Calculated values of effective electron mass, band gap and effective hole mass for crystals of space group Cm

I ran SCAN calculations in VASP for 19 crystals of space group Cm, and the table gives the effective electron mass, band gap and effective hole mass that came out of them. The crystal structures used here had already been relaxed with PBE. The column for mean atomic mass needs no calculation. It follows from the formula of each crystal.

```
crystal       electron mass (mₑ)  band gap (eV)  mean atomic mass (u)  hole mass (mₑ)
HfSiN2O                     0.95            3.5                  50.1            1.41
Hf4SN4O                     1.12            3.4                  81.8            2.82
NaHf2HO5                    0.62            3.3                  51.2            1.67
NaZr2HO5                    1.39            3.2                  31.8            1.74
ScAlGaInO6                  0.35            3.1                  35.2            1.92
Ge4SN4O                     0.28            2.7                  39.5            2.08
Zr4SN4O                     0.68            2.4                  46.9            0.78
ScAl3In2N6                  0.25            2.0                  36.6            1.18
YAl3P4                      0.61            1.9                  36.7            1.08
YAl3PN3                     0.36            1.6                  30.4            0.42
YAl3P3N                     0.48            1.5                  34.6            0.50
ScAlGa2In2N6                0.18            1.5                  43.8            0.71
ZnCdSeS                     0.13            1.4                  72.2            0.36
YAl2In3N6                   0.17            1.2                  47.6            1.30
YAl3P2N2                    0.37            1.1                  32.5            0.53
MgMnO2                      0.28            0.9                  27.8            2.58
Y2Sc3AlN6                   0.28            0.7                  35.3            0.53
Si3Ge                       0.25            0.5                  39.2            0.28
In4AsP3                     0.03            0.4                  78.4            0.09
```

- Crystals with a larger effective hole mass mostly have a larger band gap as well.
- The tendency does not hold for MgMnO2 and Zr4SN4O. The effective hole mass of MgMnO2 is 2.58 mₑ and that of Zr4SN4O is 0.78 mₑ, but the band gap of MgMnO2, 0.9 eV, is smaller than the 2.4 eV of Zr4SN4O.
- The effective hole mass ranges from 0.09 mₑ for In4AsP3 to 2.82 mₑ for Hf4SN4O.
- The mean effective hole mass is 1.88 mₑ for the 8 crystals that contain oxygen and 0.63 mₑ for all other crystals here.